Volume per atom and density of crystals that contain zinc

Calculated volume per atom and density of 12 crystals that contain zinc are given below. Method: PBE. Program: unnamed code.

| crystal | volume per atom (Å³) | density (g/cm³) |
|---|---|---|
| ZnBe2O3 (Cc) | 8.49 | 4.28 |
| ZnIr2 (P6/mmm) | 14.98 | 16.62 |
| Mg5ZnS6 (P-3m1) | 17.68 | 2.97 |
| LaZn2Re2 (I4/mmm) | 18.54 | 11.51 |
| ZnSn2N (P6_3/mmc) | 19.99 | 6.58 |
| Zn3S5 (C2) | 20.47 | 3.61 |
| Zn3Cd2S5 (I-4m2) | 22.36 | 4.32 |
| ZnSe (P-6m2) | 22.76 | 5.27 |
| ZnSnP2 (I-42d) | 23.24 | 4.39 |
| Zn5CdSe6 (P31m) | 24.51 | 5.16 |
| Zn2CdSe3 (I4/mmm) | 25.74 | 5.16 |
| Zn3Se2 (P-3m1) | 28.67 | 4.10 |

Of the crystals listed, ZnIr2 has the highest density and Mg5ZnS6 the lowest. No clear connection between density and volume per atom is apparent here. Density follows from two quantities: mean atomic mass and volume per atom. The ratio, in u per Å³, times 1.6605 is the density in g/cm³. Similar density, different volume per atom: ZnBe2O3 (4.28 g/cm³, 8.49 Å³) and Zn3Cd2S5 (4.32 g/cm³, 22.36 Å³).